**Computed volume per atom, minimum optical phonon frequency and elastic constant C44, crystals that contain tantalum**

The table below gives calculated volume per atom, minimum optical phonon frequency and elastic constant C44 for 19 crystals that contain tantalum, obtained with PET-OMat-S as implemented in UPET.

```json
[
  {"crystal": "ScTaC2", "structure": "R-3m", "volume per atom (Å³)": 11.8, "min. optical phonon at Γ (cm⁻¹)": 168, "C44 (GPa)": 173.5},
  {"crystal": "TiTaIrMo", "structure": "F-43m", "volume per atom (Å³)": 15.9, "min. optical phonon at Γ (cm⁻¹)": 154, "C44 (GPa)": 92.9},
  {"crystal": "Ta2B", "structure": "CdI2 type", "volume per atom (Å³)": 14.6, "min. optical phonon at Γ (cm⁻¹)": 138, "C44 (GPa)": 80.8},
  {"crystal": "TiTa3B4", "structure": "Pm-3m", "volume per atom (Å³)": 12.0, "min. optical phonon at Γ (cm⁻¹)": 134, "C44 (GPa)": 91.0},
  {"crystal": "ZrTaW2Mo4", "structure": "R-3m", "volume per atom (Å³)": 16.7, "min. optical phonon at Γ (cm⁻¹)": 121, "C44 (GPa)": 95.5},
  {"crystal": "TaNiSi4", "structure": "R-3m", "volume per atom (Å³)": 15.0, "min. optical phonon at Γ (cm⁻¹)": 117, "C44 (GPa)": 85.2},
  {"crystal": "TaFe6Si6", "structure": "P6/mmm", "volume per atom (Å³)": 12.0, "min. optical phonon at Γ (cm⁻¹)": 116, "C44 (GPa)": 123.8},
  {"crystal": "TaCu", "structure": "NiAs type", "volume per atom (Å³)": 16.4, "min. optical phonon at Γ (cm⁻¹)": 108, "C44 (GPa)": 56.6},
  {"crystal": "TiTaW2", "structure": "P4mm", "volume per atom (Å³)": 16.7, "min. optical phonon at Γ (cm⁻¹)": 106, "C44 (GPa)": 58.0},
  {"crystal": "Ti2TaRu3", "structure": "P4/mmm", "volume per atom (Å³)": 15.1, "min. optical phonon at Γ (cm⁻¹)": 92, "C44 (GPa)": 87.3},
  {"crystal": "Ti3Ta3Al2", "structure": "R32", "volume per atom (Å³)": 17.1, "min. optical phonon at Γ (cm⁻¹)": 78, "C44 (GPa)": 60.3},
  {"crystal": "TaSi3Ge4", "structure": "P-43m", "volume per atom (Å³)": 23.3, "min. optical phonon at Γ (cm⁻¹)": 78, "C44 (GPa)": 32.2},
  {"crystal": "ScTaMn4", "structure": "P-6m2", "volume per atom (Å³)": 13.4, "min. optical phonon at Γ (cm⁻¹)": 77, "C44 (GPa)": 45.1},
  {"crystal": "Ta3Ga", "structure": "Pm-3n", "volume per atom (Å³)": 17.6, "min. optical phonon at Γ (cm⁻¹)": 53, "C44 (GPa)": 41.5},
  {"crystal": "TiTa2AlCo8", "structure": "P3m1", "volume per atom (Å³)": 12.3, "min. optical phonon at Γ (cm⁻¹)": 51, "C44 (GPa)": 57.9},
  {"crystal": "TaAl2Cu", "structure": "I4/mmm", "volume per atom (Å³)": 15.5, "min. optical phonon at Γ (cm⁻¹)": -71, "C44 (GPa)": 52.1},
  {"crystal": "LuTaP2Cl2", "structure": "R-3m", "volume per atom (Å³)": 21.4, "min. optical phonon at Γ (cm⁻¹)": -93, "C44 (GPa)": 24.8},
  {"crystal": "TaSiC", "structure": "P3_212", "volume per atom (Å³)": 12.3, "min. optical phonon at Γ (cm⁻¹)": -108, "C44 (GPa)": 96.4},
  {"crystal": "RbTaBr3", "structure": "P6_3/mmc", "volume per atom (Å³)": 31.6, "min. optical phonon at Γ (cm⁻¹)": -133, "C44 (GPa)": 7.9}
]
```

ScTaC2 has the highest elastic constant C44 of all entries, at 173.5 GPa. At the other end is RbTaBr3, with 7.9 GPa. Crystals with a higher elastic constant C44 generally have a smaller volume per atom, although the pattern is not without exceptions.

The trend does not hold for ZrTaW2Mo4 and TiTa2AlCo8. Although ZrTaW2Mo4 has the higher elastic constant C44 of the two (95.5 GPa versus 57.9 GPa), its volume per atom of 16.7 Å³ is larger than that of TiTa2AlCo8 (12.3 Å³). TiTaIrMo and ScTaMn4 also run against the trend. At 92.9 GPa, the elastic constant C44 of TiTaIrMo is higher than that of ScTaMn4, which is 45.1 GPa. Even so, TiTaIrMo has the larger volume per atom: 15.9 Å³, compared with 13.4 Å³ for ScTaMn4. Negative values in the table of phonon frequencies denote imaginary frequencies, which indicate that the structure is not stable in this form.